Listed below are 19 crystals of space group Cm together with their formation energy and minimum direct gap. The values come from PBE calculations performed in GPAW 26.7.0. The mean atomic mass requires no calculation beyond the chemical formula of each crystal.

| crystal | mean atomic mass (u) | formation energy (eV/atom) | minimum direct gap (eV) |
|---|---|---|---|
| KMg2ScF8 | 23.7 | -3.44 | 5.2 |
| MgZn2GeO4 | 36.5 | -1.56 | 1.9 |
| YAl2N3 | 30.8 | -1.25 | 2.7 |
| CdSn3O4 | 66.6 | -1.07 | 1.0 |
| Mg6Te5S | 68.0 | -0.95 | 2.0 |
| LuScTa2Se8 | 101.1 | -0.92 | 0.7 |
| TaNbS5 | 62.0 | -0.70 | 0.8 |
| Na2Bi2TeS3 | 86.0 | -0.68 | 1.3 |
| KNaPt4Se3S3 | 98.0 | -0.62 | 1.0 |
| Sc2AlIn3N6 | 45.4 | -0.57 | 1.3 |
| InAlN2 | 42.5 | -0.54 | 1.1 |
| Li4SiGeTe6 | 74.5 | -0.52 | 1.1 |
| Pb6TeSe3S2 | 139.3 | -0.47 | 0.9 |
| In4Te2SeS | 103.2 | -0.35 | 0.6 |
| Al8Sb3As5 | 59.7 | -0.34 | 0.7 |
| AlGaSbAs | 73.3 | -0.28 | 0.4 |
| Sb4Te5Se | 120.4 | -0.14 | 0.3 |
| Ge2Bi2Te5 | 133.5 | -0.11 | 0.4 |
| Si4Ge | 37.0 | 0.01 | 0.9 |

Among the crystals listed, Si4Ge has the highest formation energy, at 0.01 eV/atom, while KMg2ScF8 has the lowest, at -3.44 eV/atom. A higher formation energy usually goes with a smaller minimum direct gap in this table. One departure concerns Li4SiGeTe6 and LuScTa2Se8. The formation energy is -0.52 eV/atom for Li4SiGeTe6 and -0.92 eV/atom for LuScTa2Se8, while the minimum direct gap is 1.1 eV and 0.7 eV respectively, so the minimum direct gap of Li4SiGeTe6 is larger despite the higher formation energy.